# Results on distance to the site's neighbours and change in volume per atom for point defects in crystals that contain nitrogen

The table below lists distance to the site's neighbours and change in volume per atom for 9 point defects in crystals that contain nitrogen, all calculated at the PET-OMat-S level with UPET.

| crystal | crystal structure | defect | mean distance to neighbours (Å) | change in volume (%) |
|---|---|---|---|---|
| Ca2N | R-3m | 25% C | 2.4777 | 7.3 |
| WMoN2 | Pmm2 | 12.5% S | 2.3686 | 4.9 |
| Si3Ge3N8 | Cc | S-doped, cell of 28 atoms | 2.1916 | 4.2 |
| YSc4N5 | C2/m | S-doped, cell of 30 atoms | 2.4711 | 3.2 |
| ZrHfN2 | P-6m2 | 25% C | 2.2835 | 2.0 |
| Sc2AlGaN4 | I-4 | 10% Pb | 2.2216 | 1.1 |
| Ga3AlN4 | Pm | O-doped, cell of 32 atoms | 2.0439 | 0.3 |
| Ti4AlN3 | P6_3/mmc | 16.7% Ga | 2.9128 | -0.1 |
| Zr5C2N3 | R-3m | 6.67% Hf | 2.2627 | -0.2 |

As far as this table goes, knowing the change in volume per atom says little about the distance to the site's neighbours. The largest distance to the site's neighbours in the table belongs to Ti4AlN3 with 16.7% Ga, at 2.9128 Å, and the smallest to O-doped Ga3AlN4, at 2.0439 Å.